None of the values below were measured. The minimum direct gap, ionisation energy and electron affinity of these 15 films that contain oxygen were calculated with r2SCAN in GPAW.

```
crystal         crystal structure    film  minimum direct gap (eV)  ionisation energy (eV)  electron affinity (eV)
RbO(100)                     Immm   6.2 Å                      1.3                     2.1                    0.85
Cs2O(11-20)                  R-3m  10.3 Å                      1.2                     2.2                    1.07
NaHO(010)                  P2_1/m   6.8 Å                      3.4                     4.4                    1.12
KClO3(010)                 P2_1/m  11.2 Å                      5.7                     7.0                    1.26
Mg5ZnO6(100)                 C2/m   6.3 Å                      3.9                     5.2                    1.55
BaWO4(110)               I4_1/amd   5.7 Å                      5.1                     7.3                    2.20
Sr2PdO3(010)                 Immm   8.0 Å                      0.4                     3.4                    3.00
SiO2(001)                    C2/c   3.4 Å                      5.8                     8.7                    3.02
ZrTiO4(001)                  C2/m   7.2 Å                      3.5                     6.5                    3.13
MgGeO2(001)                  Pnma  10.1 Å                      2.2                     5.6                    3.54
SiGeO4(001)                P2_1/c   7.0 Å                      3.7                     7.4                    3.77
HfSnO4(110)                I4_1md   9.7 Å                      3.1                     8.2                    5.13
TiO2(110)                  rutile  13.0 Å                      2.5                     7.7                    5.21
ZrHfTi2O8(100)               Imm2  10.1 Å                      2.1                     7.4                    5.30
Au2O3(010)                   Fdd2  12.8 Å                      0.5                     6.7                    6.26
```

By and large, the larger the electron affinity, the higher the ionisation energy. Au2O3(010) and SiO2(001) go against this tendency. Au2O3(010) has the larger electron affinity (6.26 eV against 3.02 eV), yet its ionisation energy is lower than that of SiO2(001): 6.7 eV compared with 8.7 eV. Take Sr2PdO3(010) and SiO2(001). Their electron affinities almost coincide at 3.00 eV and 3.02 eV, but their ionisation energies, 3.4 eV and 8.7 eV, are clearly apart. Au2O3(010) tops the list for electron affinity with 6.26 eV, while RbO(100) comes last with 0.85 eV.